For 17 crystals that contain cadmium, the maximum zone-centre phonon frequency without LO shift, formation energy and minimum optical phonon frequency were obtained from SevenNet-0 calculations in SevenNet 0.13.0 and are collected in the following table. No calculation is involved in the mean atomic mass, which is fixed by the formula of each compound.

```
crystal,structure,"max. phonon at Γ, no LO shift (cm⁻¹)",mean atomic mass (u),formation energy (eV/atom),min. optical phonon at Γ (cm⁻¹)
Zn11Cd,Pmm2,169.6,69.3,0.0227,23
Cd2SnTe2Se,Imm2,109.8,113.0,-0.3730,15
KCdGeO3F,P-6m2,797.9,41.6,-1.4945,-275
Cd2TeSe,P3m1,157.9,107.8,-0.5444,33
CdCu2SiO4,P-3m1,708.7,41.4,-0.8812,-40
Cd2CuGeO4,Cm,628.6,53.1,-0.9203,29
Cd2Ge2Br3N3,R3,646.4,65.2,-0.0488,-25
HfTiCd2O6,I4/m,805.3,54.7,-2.3447,-178
CaCd2PbO4,P4/mmm,529.7,67.0,-1.2947,-178
Mg3Cd3SeS5,Pmm2,311.4,54.1,-0.9203,45
ScCd2Ru,Heusler,175.4,92.7,-0.0720,42
Cd2Pd,I4/mcm,185.5,110.4,-0.3224,52
Al2Cd3SiO8,Cm,763.9,39.1,-1.9455,-261
Ga2Cd3SnO8,Cm,716.5,51.7,-1.3472,34
Na2CdFeAs2,P-4m2,174.9,60.7,-0.1739,42
ZnGa4CdO8,F-43m,717.8,41.8,-1.7262,115
HfCd2SnO6,R3,689.8,61.8,-2.0089,78
```

- A tendency for the maximum zone-centre phonon frequency without LO shift to be lower in crystals whose mean atomic mass is higher can be seen in the table.
- An exception is found for HfTiCd2O6 and CdCu2SiO4. The mean atomic mass of HfTiCd2O6 is higher (54.7 u against 41.4 u), yet its maximum zone-centre phonon frequency without LO shift is higher (805.3 cm⁻¹ against 708.7 cm⁻¹).
- The mean maximum zone-centre phonon frequency without LO shift amounts to 706.5 cm⁻¹ for the 9 crystals that contain oxygen and to 241.4 cm⁻¹ for the others.

Imaginary phonon frequencies are listed in the table as negative values. Their presence indicates that the structure is not stable in this form.